## The shear modulus and bulk modulus of crystals that contain molybdenum

In the table below are the shear modulus and bulk modulus of 7 crystals that contain molybdenum. These values were not taken from elsewhere but calculated by us with EAM in LAMMPS 22 Jul 2025.

```
crystal	structure	shear modulus (GPa)	bulk modulus (GPa)
ZrCu6Mo	Pmm2	36.45	97
CuPtMo2	Pmm2	20.04	128
AgMo	R-3m	38.68	130
TiTaMo2	Heusler	86.34	204
CuPtMo6	Pm-3	100.02	225
Ta3Mo5	Pmmm	99.85	239
TaW2Mo	Pmmm	121.49	262
```

The table suggests that a higher shear modulus goes, more often than not, with a higher bulk modulus. Against this trend, ZrCu6Mo combines a higher shear modulus than CuPtMo2 (36.45 GPa versus 20.04 GPa) with a bulk modulus that is lower (97 GPa versus 128 GPa). For the rest of the table the mean bulk modulus is 145 GPa, whereas for the 3 crystals that contain tantalum it is 235 GPa. Of all the entries, TaW2Mo shows the highest bulk modulus, namely 262 GPa, and ZrCu6Mo the lowest, namely 97 GPa.